The table holds calculated maximum atomic spin moment and gap between filled and empty levels. It covers 9 point defects in crystals that contain oxygen. The calculations used PBE+U in SIESTA. Structures: relaxed first with r2SCAN, a separate method.

```
crystal    crystal structure                        defect  max. spin moment of an atom (μB)  gap between filled and empty levels (eV)
ZrCrO3                  Pnma                       8.33% N                               3.6                                     0.000
Zr2HfTiO8              I-42m  Zr vacancy, cell of 23 atoms                               0.7                                     0.048
HfVO4                 Pmn2_1     W-doped, cell of 24 atoms                               1.7                                     0.266
AlCuO2                  R-3m    Mn-doped, cell of 28 atoms                               4.2                                     0.364
LiVMnO4                 Cmcm                       4.17% N                               4.6                                     0.621
MnAgPO4                  P-1    Sn-doped, cell of 28 atoms                               4.7                                     0.734
TiO2                    Pbcn     N-doped, cell of 24 atoms                               0.8                                     1.041
MgZnO2                    Pm    Cu-doped, cell of 24 atoms                               0.7                                     1.178
ZrHfTi2O8                 Cm     V-doped, cell of 36 atoms                               1.0                                     2.056
```

Crystals that contain titanium: 3 entries, mean maximum atomic spin moment 0.8 μB. All others: mean maximum atomic spin moment 3.2 μB. Sorting by maximum atomic spin moment gives no clear order in the gap between filled and empty levels.